We calculated the minimum direct gap, electron affinity, ionisation energy and surface energy of 11 films with (11-20) faces with optB88-vdW, using CP2K. The values are collected below.

| crystal | crystal structure | film | minimum direct gap (eV) | electron affinity (eV) | ionisation energy (eV) | surface energy (J/m²) |
|---|---|---|---|---|---|---|
| ZnSiN2(11-20) | P3m1 | 7.6 Å | 1.03 | 4.4 | 5.427 | 1.22 |
| CdTe(11-20) | wurtzite | 9.2 Å | 1.58 | 4.0 | 5.577 | 0.29 |
| Si2GeC(11-20) | P6_3mc | 6.9 Å | 0.50 | 4.0 | 4.486 | 0.44 |
| AlInSbN(11-20) | P3m1 | 3.9 Å | 1.38 | 3.8 | 5.180 | 0.30 |
| SnPbSe2(11-20) | R-3m | 8.7 Å | 1.03 | 3.8 | 4.735 | 0.38 |
| InAlSb2(11-20) | P3m1 | 4.5 Å | 1.49 | 3.8 | 5.259 | 0.44 |
| ZnCdTeSe(11-20) | R3m | 4.3 Å | 2.07 | 3.6 | 5.697 | 0.34 |
| Hf2CN4(11-20) | P-3m1 | 5.3 Å | 1.88 | 3.5 | 5.122 | 1.65 |
| AlGaAsN(11-20) | P3m1 | 3.6 Å | 2.13 | 3.5 | 5.641 | 0.27 |
| Li2ClF(11-20) | P3m1 | 14.2 Å | 5.35 | 2.2 | 7.511 | 0.10 |
| RbLaS2(11-20) | R-3m | 8.5 Å | 2.37 | 2.0 | 4.407 | 0.77 |

Of all entries, Hf2CN4(11-20) reaches the highest surface energy with 1.65 J/m², while Li2ClF(11-20) stays at 0.10 J/m², the lowest value listed. Crystals with a higher ionisation energy mostly have a lower surface energy. ZnSiN2(11-20) goes against this tendency. Its ionisation energy is higher than that of SnPbSe2(11-20) (5.427 eV against 4.735 eV), yet its surface energy is higher (1.22 J/m² against 0.38 J/m²). The same happens for ZnCdTeSe(11-20) compared with CdTe(11-20). With 5.697 eV against 5.577 eV, ZnCdTeSe(11-20) has the higher ionisation energy of the two, while its surface energy (0.34 J/m²) is higher than that of CdTe(11-20) (0.29 J/m²). AlInSbN(11-20) and Hf2CN4(11-20) are almost equal in ionisation energy, 5.180 eV and 5.122 eV, while the surface energy is 0.30 J/m² for AlInSbN(11-20) and 1.65 J/m² for Hf2CN4(11-20). The 4 crystals that contain nitrogen have a mean surface energy of 0.86 J/m², the others one of 0.39 J/m².